The table below lists the Debye temperature and shear modulus of 9 crystals that contain tellurium. I calculated all values with PET-MAD-S 1.6 in UPET.

```
crystal,structure,elastic Debye temperature (K),shear modulus (GPa)
KLaTe2,R-3m,180,15.77
MgZnHgTe3,P3m1,173,15.74
NaIn3Sb2Te2,P-4m2,113,6.06
CdPb3Te2Se2,R3m,156,16.54
InCuTe2,P3m1,182,17.14
B2TeS2,I4_1md,502,64.88
ZnCdSn6Te8,I4/mmm,192,21.15
TaRe3Te4S4,R3m,215,28.45
Cd4Te2SeS,P3m1,175,14.79
```

The shear modulus ranges from 6.06 GPa for NaIn3Sb2Te2 up to 64.88 GPa for B2TeS2. In most cases, the crystal with the higher shear modulus also has the higher Debye temperature.

Not every pair follows this. For CdPb3Te2Se2 the shear modulus is 16.54 GPa and for Cd4Te2SeS it is 14.79 GPa, so CdPb3Te2Se2 has the higher shear modulus, yet the Debye temperature of CdPb3Te2Se2, 156 K, is lower than that of Cd4Te2SeS, 175 K. Averaged over the 3 crystals that contain sulfur, the shear modulus is 36.04 GPa. The remaining crystals average 15.40 GPa.